Using r2SCAN as implemented in the unnamed code, the surface energy, band gap and mean nearest-neighbour distance were calculated for 15 films that contain thallium. The results are shown below.

| crystal | crystal structure | film | surface energy (J/m²) | band gap (eV) | mean nearest-neighbour distance (Å) |
|---|---|---|---|---|---|
| ThTl3(111) | Cu3Au type | 8.2 Å | 0.763 | 0.00 | 3.278 |
| TlCu2Se2(100) | I4/mmm | 3.8 Å | 0.299 | 0.00 | 2.481 |
| MgTiTlAg(110) | F-43m | 7.2 Å | 0.915 | 0.00 | 2.825 |
| TlNi2S2(101) | I4/mmm | 3.6 Å | 0.389 | 0.00 | 2.322 |
| TlBiTe2(10-10) | R-3m | 7.9 Å | 0.317 | 0.21 | 3.014 |
| TlBi(110) | zinc blende | 4.8 Å | 0.200 | 0.49 | 2.958 |
| VTl2CS(11-20) | P-6m2 | 3.5 Å | 0.630 | 0.69 | 2.290 |
| TlAgTe(010) | Pnma | 7.3 Å | 0.255 | 0.92 | 2.907 |
| TlAgSe(010) | Pnma | 4.6 Å | 0.258 | 1.17 | 2.721 |
| ScTlS2(11-20) | P6_3/mmc | 9.3 Å | 0.631 | 1.68 | 2.635 |
| Cs2TlMoF6(110) | Fm-3m | 13.5 Å | 0.224 | 1.75 | 2.288 |
| InTlS2(100) | I4/mcm | 3.9 Å | 0.241 | 1.80 | 2.679 |
| TlPbI3(110) | Cmcm | 4.4 Å | 0.235 | 1.91 | 3.170 |
| VTlO3(010) | Pbcm | 21.9 Å | 0.250 | 3.03 | 1.902 |
| Cs4TlCl5(110) | I4 | 7.6 Å | 0.176 | 4.48 | 3.290 |

In this set, no crystal has a surface energy above that of MgTiTlAg(110) (0.915 J/m²), and none has one below that of Cs4TlCl5(110) (0.176 J/m²). On the whole, the band gap decreases as the surface energy increases. A case that runs against it is ScTlS2(11-20), whose surface energy of 0.631 J/m² exceeds the 0.299 J/m² of TlCu2Se2(100), while its band gap of 1.68 eV is larger than the value for TlCu2Se2(100), 0.00 eV.